This page gives calculated density of states near the Fermi level and defect formation energy for 7 hydrogen interstitials. The calculations were done in Quantum ESPRESSO at the PBE level.

```
crystal	crystal structure	defect	DOS within 0.4 eV of the Fermi level (states/eV per atom)	defect formation energy (eV)
HfTiC2	R-3m	H interstitial, cell of 29 atoms	0.162	0.61
PtSi	Pnma	H interstitial, cell of 33 atoms	0.268	1.58
CuAu2	P-3m1	H interstitial, cell of 28 atoms	0.294	0.49
AlMo3	Pm-3n	H interstitial, cell of 33 atoms	0.454	0.45
TiTaSi2	R-3m	H interstitial, cell of 29 atoms	0.565	0.94
MnPt3	Cu3Au type	H interstitial, cell of 33 atoms	0.748	0.43
SrIr2	cubic Laves	H interstitial, cell of 25 atoms	0.898	-0.09
```

- On the whole, the density of states near the Fermi level and the defect formation energy move in opposite directions: a higher density of states near the Fermi level tends to come with a lower defect formation energy.
- The H interstitial in TiTaSi2 and the H interstitial in CuAu2 go the other way. Although the density of states near the Fermi level of the H interstitial in TiTaSi2 (0.565 states/eV per atom) is higher than that of the H interstitial in CuAu2 (0.294 states/eV per atom), the defect formation energy of the H interstitial in TiTaSi2 (0.94 eV) is higher than that of the H interstitial in CuAu2 (0.49 eV).
- The density of states near the Fermi level ranges from 0.162 states/eV per atom for the H interstitial in HfTiC2 up to 0.898 states/eV per atom for the H interstitial in SrIr2.